Calculated surface energy, ionisation energy and mean nearest-neighbour distance are given for 9 films with (100) faces that contain bismuth. The calculations used PBEsol and were run in VASP 6.6.1.

```
crystal	crystal structure	film	surface energy (J/m²)	ionisation energy (eV)	mean nearest-neighbour distance (Å)
NaYBi(100)	I4/mmm	4.8 Å	0.573	2.9	3.08
Ca4Bi2O(100)	I4/mmm	9.4 Å	0.860	3.1	2.67
K5Sr2Bi3(100)	I4/mmm	11.5 Å	0.333	2.7	3.48
BaSrBi(100)	Imm2	5.1 Å	0.349	2.2	3.39
In5BiSb4(100)	Imm2	4.7 Å	0.358	4.7	2.80
Bi2Se3(100)	Pnma	11.7 Å	0.145	5.3	2.77
LiLaBi2(100)	P4/nmm	4.5 Å	0.731	3.9	2.93
BiPO4(100)	Cmcm	10.5 Å	0.444	7.4	1.68
Bi2SeO2(100)	I4/mmm	3.9 Å	0.442	5.0	2.27
```

Of the crystals listed, BiPO4(100) has the highest ionisation energy, at 7.4 eV, and BaSrBi(100) the lowest, at 2.2 eV. A larger mean nearest-neighbour distance mostly goes with a lower ionisation energy in this set. In5BiSb4(100) and Ca4Bi2O(100) do not follow this tendency. In5BiSb4(100) has the larger mean nearest-neighbour distance (2.80 Å against 2.67 Å), but its ionisation energy (4.7 eV) is higher than that of Ca4Bi2O(100) (3.1 eV). Splitting the table by whether the crystals contain oxygen gives mean ionisation energies of 5.2 eV for those 3 crystals and 3.6 eV for the others.